Calculated values of Debye temperature and basal-plane phonon-limited resistivity at 300 K are given for 10 crystals that contain iridium. The calculations used PBEsol in the unnamed plane-wave code.

\begin{tabular}{lrrr}
\hline
crystal & structure & elastic Debye temperature (K) & basal-plane phonon-limited resistivity at 300 K (μΩ cm) \\
\hline
CuIr2 & I4/mcm & 243 & 164 \\
NbCu2Ir & P4/mmm & 289 & 26 \\
NbAl2Ir & P4/mmm & 383 & 16 \\
AlCuAgIr & P3m1 & 342 & 11 \\
Cu2AgIr & P3m1 & 317 & 9 \\
Cu2Ir & I4/mmm & 341 & 8 \\
IrRu5 & R32 & 536 & 8 \\
NbRhIr2 & P4/mmm & 473 & 8 \\
IrRu2 & CdI2 type & 534 & 7 \\
PtRhIr2 & P4mm & 410 & 6 \\
\hline
\end{tabular}

IrRu5 has the highest Debye temperature (536 K), while CuIr2 has the lowest Debye temperature (243 K). The basal-plane phonon-limited resistivity at 300 K and the Debye temperature broadly run in opposite directions: crystals with a higher basal-plane phonon-limited resistivity at 300 K generally have a lower Debye temperature.

Compare IrRu5 with PtRhIr2: the basal-plane phonon-limited resistivity at 300 K is 8 μΩ cm against 6 μΩ cm, so higher for IrRu5, while the Debye temperature of IrRu5 is higher, 536 K against 410 K. Averaged over the 5 crystals that contain copper, the Debye temperature is 306 K. The remaining crystals average 467 K.